For 8 crystals of three elements, we calculated the longitudinal speed of sound, volume per atom and elastic constant C13 with LDA in VASP, and the results are gathered in the table below.

| crystal | structure | longitudinal speed of sound (km/s) | volume per atom (Å³) | C13 (GPa) |
|---|---|---|---|---|
| Cd2TeSe | P3m1 | 3.46 | 30.174 | 36.5 |
| Al2BiAs | P3m1 | 4.19 | 26.622 | 29.0 |
| NaYS2 | R-3m | 5.39 | 21.270 | 29.2 |
| Al3Ga2As5 | R3m | 5.46 | 22.332 | 38.3 |
| NaRhO2 | R-3m | 6.21 | 10.308 | 85.3 |
| HfNbN2 | P-6m2 | 7.04 | 10.667 | 178.0 |
| ScGa2N3 | P3m1 | 7.10 | 11.998 | 101.3 |
| V3Al3N8 | P-6 | 8.32 | 12.166 | 127.5 |

Among these crystals, HfNbN2 has the highest elastic constant C13, at 178.0 GPa, and Al2BiAs the lowest elastic constant C13, at 29.0 GPa. Crystals with a higher longitudinal speed of sound mostly have a higher elastic constant C13 as well, although this is a tendency rather than a strict rule. Compare Al2BiAs with Cd2TeSe. Although the longitudinal speed of sound of Al2BiAs (4.19 km/s) is higher than that of Cd2TeSe (3.46 km/s), the elastic constant C13 of Al2BiAs (29.0 GPa) is lower than that of Cd2TeSe (36.5 GPa). Although HfNbN2 and ScGa2N3 share nearly the same longitudinal speed of sound, 7.04 km/s and 7.10 km/s, they differ clearly in elastic constant C13, which is 178.0 GPa for HfNbN2 and 101.3 GPa for ScGa2N3. Averaged over the 3 crystals that contain nitrogen, the elastic constant C13 is 135.6 GPa, compared with 43.7 GPa for the remaining crystals.

We should remember that volumes from LDA tend to be slightly too small, which makes the densities slightly too high.